For 15 crystals of space group P4/mmm, the volume per atom, minimum optical phonon frequency and minimum direct gap were calculated with PBE using GPAW, and the results are given in the following table.

```
crystal	volume per atom (Å³)	min. optical phonon at Γ (cm⁻¹)	minimum direct gap (eV)
TaO2F	15.508	-141	2.49
NaCuCl2	19.517	-91	1.24
LiAgCl2	20.452	-90	3.50
TiPbSO2	15.720	-332	0.27
Na5ICl4	26.386	-44	2.85
Ba3ZnP2S	33.958	32	0.82
Pb2TeSe	32.708	-46	0.18
ZrTiGe2O6	12.914	-250	1.48
YAlN2	12.204	-304	0.34
Ca2InAgO4	17.405	-163	1.75
YHF2	20.113	86	4.17
CaTiSO2	15.046	-260	1.32
MgCdS2	19.421	78	1.41
Rb5ICl4	39.438	-30	3.89
CaTiSeO2	16.173	-321	1.15
```

On the whole, where the minimum optical phonon frequency was higher, the volume per atom was larger too. One exception was MgCdS2, whose minimum optical phonon frequency of 78 cm⁻¹ was higher than the -46 cm⁻¹ of Pb2TeSe, while its volume per atom, 19.421 Å³, was smaller than that of Pb2TeSe, 32.708 Å³. Negative entries in the phonon table marked imaginary frequencies. Where one appeared, the structure was not stable in the form that had been computed.